The table below lists maximum shift of a host atom, density of states near the Fermi level and outward shift of the neighbours for 16 lithium vacancies in crystals that contain lithium. All values were calculated with PBEsol in VASP 6.6.1.

| crystal | crystal structure | defect | max. shift of a host atom (Å) | DOS within 0.4 eV of the Fermi level (states/eV per atom) | mean outward shift of neighbours (Å) |
|---|---|---|---|---|---|
| Li3Au | Fm-3m | Li vacancy (next to 4 Au and 4 Li), cell of 31 atoms | 0.74 | 0.318 | -0.34 |
| Li2AlAuAs2 | R3m | Li vacancy (4-fold site), cell of 23 atoms | 0.32 | 0.127 | -0.32 |
| LiZn | CsCl type | Li vacancy, cell of 31 atoms | 0.22 | 0.315 | -0.22 |
| LiMg2Pt | Heusler | Li vacancy, cell of 31 atoms | 0.10 | 0.346 | -0.10 |
| LiMgPtSn | F-43m | Li vacancy, cell of 31 atoms | 0.14 | 0.274 | -0.10 |
| Li4ZnRh2Pb | R3m | Li vacancy (site 4 of 4), cell of 31 atoms | 0.28 | 0.356 | -0.06 |
| Li5AlAgSn | R3m | Li vacancy (next to 3 Ag, 3 Al, 7 Li and 1 Sn), cell of 31 atoms | 0.21 | 0.340 | -0.06 |
| Li2GaRh | I-4m2 | Li vacancy (next to 4 Ga, 4 Li and 6 Rh), −3% biaxial strain in the (001) plane, cell of 31 atoms | 0.17 | 0.325 | -0.05 |
| LiPd2Ge | Heusler | Li vacancy, cell of 31 atoms | 0.04 | 0.479 | -0.04 |
| Li2Si | R-3m | Li vacancy (13-fold site), cell of 23 atoms | 0.19 | 0.190 | -0.04 |
| Li | R-3m | Li vacancy (site 2 of 2), cell of 47 atoms | 0.05 | 0.473 | -0.03 |
| LiHg2Bi | Heusler | Li vacancy, cell of 31 atoms | 0.03 | 0.341 | -0.03 |
| Li2CdGe2Sn | R3m | Li vacancy (10-fold site), cell of 23 atoms | 0.08 | 0.189 | -0.02 |
| LiFeP | P4/nmm | Li vacancy, cell of 23 atoms | 0.05 | 0.702 | -0.01 |
| LiNb2O4 | Pnnm | Li vacancy, cell of 27 atoms | 0.08 | 0.530 | 0.07 |
| LiInO | P4/mmm | Li vacancy, cell of 23 atoms | 0.15 | 0.218 | 0.15 |

Outward shift of the neighbours and maximum shift of a host atom mostly move in opposite directions. Where the outward shift of the neighbours is larger, the maximum shift of a host atom is usually smaller. Compare the Li vacancy in LiInO with the Li vacancy in LiPd2Ge. The Li vacancy in LiInO has the larger outward shift of the neighbours of the two, 0.15 Å against -0.04 Å. Its maximum shift of a host atom is still larger, 0.15 Å against 0.04 Å. The largest outward shift of the neighbours belongs to the Li vacancy in LiInO, with 0.15 Å. The smallest belongs to the Li vacancy in Li3Au, with -0.34 Å.